## Calculated outward shift of the neighbours, maximum shift of a host atom and defect formation energy for point defects in crystals that contain platinum

Here, 9 point defects in crystals that contain platinum are listed with their outward shift of the neighbours, maximum shift of a host atom and defect formation energy. Each value was computed with PET-OMat-S in UPET.

<table>
<tr><th>crystal</th><th>crystal structure</th><th>defect</th><th>mean outward shift of neighbours (Å)</th><th>max. shift of a host atom (Å)</th><th>defect formation energy (eV)</th></tr>
<tr><td>Pd3Pt</td><td>Cu3Au type</td><td>Pd-on-Pt antisite, cell of 32 atoms</td><td>0.00</td><td>0.00</td><td>-0.01</td></tr>
<tr><td>NiPt3</td><td>Cu3Au type</td><td>Ni-on-Pt antisite, cell of 32 atoms</td><td>-0.04</td><td>0.05</td><td>0.31</td></tr>
<tr><td>ZnAgPt2</td><td>P4/mmm</td><td>Zn-on-Pt antisite, cell of 32 atoms</td><td>-0.01</td><td>0.11</td><td>-0.50</td></tr>
<tr><td>NbPt2Si3</td><td>Pmc2_1</td><td>Si vacancy (next to 1 Nb, 5 Pt and 2 Si), cell of 23 atoms</td><td>0.00</td><td>0.12</td><td>2.19</td></tr>
<tr><td>PtSnTeSe2S</td><td>–</td><td>Se-on-Pt antisite, sheet, cell of 36 atoms</td><td>0.15</td><td>0.18</td><td>1.97</td></tr>
<tr><td>PtTe2</td><td>Pa-3</td><td>Te vacancy, cell of 23 atoms</td><td>0.14</td><td>0.23</td><td>0.47</td></tr>
<tr><td>PtTe</td><td>R-3m</td><td>Te-on-Pt antisite, cell of 28 atoms</td><td>0.21</td><td>0.36</td><td>0.38</td></tr>
<tr><td>YCdPt</td><td>I4mm</td><td>Pt-on-Cd antisite, cell of 27 atoms</td><td>0.01</td><td>0.40</td><td>-1.09</td></tr>
<tr><td>NaPt2Se3</td><td>P6_3mc</td><td>Pt vacancy (4-fold site), cell of 23 atoms</td><td>0.16</td><td>1.40</td><td>1.63</td></tr>
</table>

The largest maximum shift of a host atom in the table belongs to the Pt vacancy in NaPt2Se3 (1.40 Å). The smallest maximum shift of a host atom belongs to the Pd-on-Pt antisite in Pd3Pt (0.00 Å). Most crystals with a larger maximum shift of a host atom also show a larger outward shift of the neighbours. This does not have to hold for every pair. The trend does not hold for the Pt-on-Cd antisite in YCdPt and the Se-on-Pt antisite in PtSnTeSe2S. The Pt-on-Cd antisite in YCdPt has a maximum shift of a host atom of 0.40 Å, while the Se-on-Pt antisite in PtSnTeSe2S has 0.18 Å. However, the Pt-on-Cd antisite in YCdPt has an outward shift of the neighbours of 0.01 Å, which is smaller than the 0.15 Å of the Se-on-Pt antisite in PtSnTeSe2S. The defect energies assume exchange of atoms with the pure elements. The defects themselves are neutral.